The table below lists the band gap and mean nearest-neighbour distance of 11 films that contain magnesium, all of which were calculated with PBE in VASP.

```
crystal,crystal structure,film,band gap (eV),mean nearest-neighbour distance (Å)
BaSrMg2(010),–,"8 Å, Ba at the surface",0.0,3.29
Mg6CdAu(0001),–,"10 Å, Au at the surface",0.0,2.97
MgAg3(111),Cu3Au type,9.6 Å,0.0,2.91
Mg2Ge(111),antifluorite,11.1 Å,0.5,2.74
Mg2ZnPd(110),Heusler,9.1 Å,0.0,2.74
MgNi2Sn(110),Heusler,6.6 Å,0.0,2.59
MgMnS2(010),Cm,3.6 Å,0.4,2.39
MgZn3SeS3(11-20),R3m,9.9 Å,2.3,2.35
MgSnO2(100),P4/nmm,9.3 Å,1.2,2.06
MgScGaO4(11-20),R3m,5.0 Å,3.0,1.94
CaMgC4(010),Cm,5.5 Å,2.5,1.60
```

The mean nearest-neighbour distance ranges from 1.60 Å for CaMgC4(010) up to 3.29 Å for BaSrMg2(010). In most cases, the crystals whose band gap is larger are those whose mean nearest-neighbour distance is smaller. Against this trend, Mg2Ge(111) combines a larger band gap than MgNi2Sn(110) (0.5 eV versus 0.0 eV) with a mean nearest-neighbour distance that is larger (2.74 Å versus 2.59 Å).